# The mean nearest-neighbour distance and density of crystals of space group Pmn2_1

Here the calculated mean nearest-neighbour distance and density are shown for 17 crystals of space group Pmn2_1. The values come from r2SCAN calculations carried out in VASP 6.6.1. The mean atomic mass in the table is not a result of the calculations. It follows directly from the chemical formula.

\begin{tabular}{lrrr}
\hline
crystal & mean nearest-neighbour distance (Å) & mean atomic mass (u) & density (g/cm³) \\
\hline
AlBN2 & 1.64 & 16.45 & 3.407 \\
Pd2SiSn & 2.54 & 89.91 & 8.735 \\
AlBP2 & 2.07 & 24.93 & 2.636 \\
GaBAsN & 1.80 & 42.37 & 5.558 \\
Ga2AsP & 2.38 & 61.34 & 4.752 \\
V2CoRuSi2 & 2.37 & 53.01 & 6.917 \\
VWN2 & 1.93 & 65.70 & 9.623 \\
B2AsN & 1.71 & 27.64 & 4.795 \\
TiNbS4 & 2.40 & 44.84 & 3.825 \\
CsK3P2O6F2 & 1.90 & 31.87 & 2.993 \\
HfWO5 & 1.89 & 63.19 & 7.388 \\
GaIn2Sb2As & 2.62 & 102.97 & 5.557 \\
IrGeP & 2.36 & 98.61 & 10.273 \\
Cu3PSe4 & 2.31 & 67.19 & 5.470 \\
ZnSnN2 & 2.04 & 53.03 & 6.453 \\
RuAsP & 2.35 & 68.99 & 7.301 \\
CdBi2O6 & 2.12 & 69.60 & 8.100 \\
\hline
\end{tabular}

The two ends of the density column are IrGeP, whose value of 10.273 g/cm³ is the highest, and AlBP2, whose value of 2.636 g/cm³ is the lowest. The density mostly follows the mean atomic mass, so that a higher mean atomic mass tends to come with a higher density. This does not hold for GaIn2Sb2As and VWN2. Although GaIn2Sb2As has the higher mean atomic mass of the two (102.97 u against 65.70 u), its density is lower, at 5.557 g/cm³ against 9.623 g/cm³. Comparing GaIn2Sb2As with VWN2, the heavier atoms alone would suggest a higher density for GaIn2Sb2As. Its atoms, however, take up more room, at 30.77 Å³ per atom compared with 11.34 Å³. As density equals mean atomic mass over volume per atom, this makes GaIn2Sb2As the less dense crystal. Likewise, Ga2AsP has a higher mean atomic mass than GaBAsN (61.34 u and 42.37 u), while its density is lower than that of GaBAsN (4.752 g/cm³ and 5.558 g/cm³). That Ga2AsP is less dense than GaBAsN while having heavier atoms follows from the space they occupy. The volume per atom is 21.43 Å³ for Ga2AsP and 12.66 Å³ for GaBAsN, and because density is mean atomic mass over volume per atom, the larger volume makes Ga2AsP the less dense one. Among the crystals, 4 contain boron. Their mean density is 4.099 g/cm³, compared with 6.722 g/cm³ for the remaining ones.